# Table of density of states near the Fermi level, formation energy, lattice parameter a and lattice parameter b for crystals of space group Cmmm that contain selenium

The table below lists the density of states near the Fermi level, formation energy, lattice parameter a and lattice parameter b of 7 crystals of space group Cmmm that contain selenium. All values were calculated with LDA in SIESTA.

```
crystal    DOS within 0.2 eV of the Fermi level (states/eV per atom)  formation energy (eV/atom)  a (Å)  b (Å)
TaSeO                                                          0.493                      −1.724  6.613  8.999
HfTiSe4                                                        0.162                      −1.114  8.745  8.827
GeSnSe2O2                                                      0.424                      −0.765  6.390  9.013
ZrSnSe4                                                        0.239                      −0.676  8.869  8.988
HfSnSe4                                                        0.238                      −0.652  8.797  8.934
TiSnSe4                                                        0.365                      −0.559  8.640  8.730
NbCrSe4                                                        0.551                      −0.475  8.448  8.602
```

The density of states near the Fermi level and the lattice parameter a tend to run in opposite directions here. Where the density of states near the Fermi level is higher, the lattice parameter a is mostly smaller. Compare ZrSnSe4 with HfTiSe4: the density of states near the Fermi level of ZrSnSe4 is higher (0.239 states/eV per atom against 0.162 states/eV per atom), while its lattice parameter a is larger (8.869 Å against 8.745 Å). This runs against the tendency.

The same departure from the tendency also appears for NbCrSe4 and GeSnSe2O2: the density of states near the Fermi level of NbCrSe4 is higher (0.551 states/eV per atom versus 0.424 states/eV per atom), but its lattice parameter a is larger, at 8.448 Å compared with 6.390 Å. The series TiSnSe4 8.640 Å, ZrSnSe4 8.869 Å, HfSnSe4 8.797 Å replaces one element by the next member of its group at each step. The lattice parameter a does not move the same way throughout. Of the crystals listed, ZrSnSe4 has the largest lattice parameter a, at 8.869 Å, and GeSnSe2O2 has the smallest lattice parameter a, at 6.390 Å.